A table of Young's modulus, lattice parameter a and longitudinal speed of sound for crystals with the spinel structure

Calculations with rigid-ion Morse, carried out in LAMMPS, give the Young's modulus, lattice parameter a and longitudinal speed of sound of the 6 crystals with the spinel structure listed below.

| crystal | Young's modulus (GPa) | a (Å) | longitudinal speed of sound (km/s) |
|---|---|---|---|
| Mg2SnO4 | 132.53 | 8.660 | 6.723 |
| Sc2ZnO4 | 197.58 | 8.721 | 7.821 |
| Mn2SiO4 | 205.52 | 8.393 | 7.550 |
| MgAl2O4 | 213.03 | 8.072 | 9.395 |
| ZnAl2O4 | 232.16 | 8.052 | 8.585 |
| Mg2SiO4 | 250.90 | 8.153 | 9.540 |

At one end of the range lies Mg2SiO4, with a longitudinal speed of sound of 9.540 km/s. At the other lies Mg2SnO4, with 6.723 km/s. On the whole, a higher Young's modulus goes with a higher longitudinal speed of sound in this table. Against this trend, Mn2SiO4 has a higher Young's modulus than Sc2ZnO4 (205.52 GPa and 197.58 GPa), but a longitudinal speed of sound that is lower, 7.550 km/s as opposed to 7.821 km/s.